**Table of longitudinal speed of sound, elastic constant C12, maximum zone-centre phonon frequency without LO shift and transverse speed of sound: crystals of space group P4/mmm**

I ran MACE-MPA-0 calculations in MACE 0.3.16 for 10 crystals of space group P4/mmm and collected their longitudinal speed of sound, elastic constant C12, maximum zone-centre phonon frequency without LO shift and transverse speed of sound in the table below. These are calculated results only. They do not show whether all the crystals can be made, and some have never existed except on paper.

| crystal | longitudinal speed of sound (km/s) | C12 (GPa) | max. phonon at Γ, no LO shift (cm⁻¹) | transverse speed of sound (km/s) |
|---|---|---|---|---|
| BaSr2Hf3O9 | 6.20 | 84 | 802.44 | 3.59 |
| TiTa2VC4 | 7.79 | 150 | 599.41 | 4.60 |
| ScAlN2 | 10.28 | 77 | 553.13 | 6.13 |
| EuHfSO2 | 4.72 | 93 | 485.59 | 2.61 |
| CaZrSO2 | 6.00 | 70 | 471.05 | 3.35 |
| Y2Sc2O | 5.65 | 50 | 309.77 | 3.30 |
| Al2Pt9Ge | 4.34 | 192 | 242.23 | 2.07 |
| Nb5Mo3 | 5.55 | 129 | 238.00 | 2.28 |
| Hf2VRh | 4.39 | 102 | 219.08 | 2.29 |
| CuAgPt2 | 3.80 | 149 | 181.21 | 1.81 |

BaSr2Hf3O9 has the highest maximum zone-centre phonon frequency without LO shift in the table, 802.44 cm⁻¹, and CuAgPt2 has the lowest maximum zone-centre phonon frequency without LO shift, 181.21 cm⁻¹. On the whole, the maximum zone-centre phonon frequency without LO shift is higher where the transverse speed of sound is higher. One pair that does not fit is ScAlN2 (transverse speed of sound 6.13 km/s, maximum zone-centre phonon frequency without LO shift 553.13 cm⁻¹) and BaSr2Hf3O9 (transverse speed of sound 3.59 km/s, maximum zone-centre phonon frequency without LO shift 802.44 cm⁻¹). The transverse speed of sound of ScAlN2 is higher, and still its maximum zone-centre phonon frequency without LO shift is lower.